Results for crystals of space group R3m that contain selenium: minimum optical phonon frequency, maximum zone-centre phonon frequency without LO shift and lattice parameter a

Each row of the table is one of 9 crystals of space group R3m that contain selenium. The columns give the minimum optical phonon frequency, maximum zone-centre phonon frequency without LO shift and lattice parameter a. All entries were obtained with optB88-vdW in CP2K.

<table>
<tr><th>crystal</th><th>min. optical phonon at Γ (cm⁻¹)</th><th>max. phonon at Γ, no LO shift (cm⁻¹)</th><th>a (Å)</th></tr>
<tr><td>Ga2TeSe2</td><td>−60.0</td><td>224</td><td>3.842</td></tr>
<tr><td>GaInSe2</td><td>41.4</td><td>256</td><td>3.965</td></tr>
<tr><td>InSe</td><td>44.0</td><td>215</td><td>4.102</td></tr>
<tr><td>BiSbTeSe2</td><td>46.7</td><td>172</td><td>4.284</td></tr>
<tr><td>ZnTlAsSe</td><td>48.3</td><td>210</td><td>4.328</td></tr>
<tr><td>ZnCdSe2</td><td>49.7</td><td>201</td><td>4.220</td></tr>
<tr><td>GeSnTeSe</td><td>56.8</td><td>168</td><td>4.291</td></tr>
<tr><td>NbSe2</td><td>124.6</td><td>268</td><td>3.501</td></tr>
<tr><td>ReSeS</td><td>159.6</td><td>352</td><td>3.233</td></tr>
</table>

The table shows a tendency. A higher maximum zone-centre phonon frequency without LO shift usually comes with a smaller lattice parameter a. Compare ZnTlAsSe with BiSbTeSe2. ZnTlAsSe has the higher maximum zone-centre phonon frequency without LO shift of the two, 210 cm⁻¹ against 172 cm⁻¹. Its lattice parameter a is still larger, 4.328 Å against 4.284 Å. This pair is an exception. In the table, a minus sign marks a frequency as imaginary. Any imaginary frequency means the structure is not stable as given.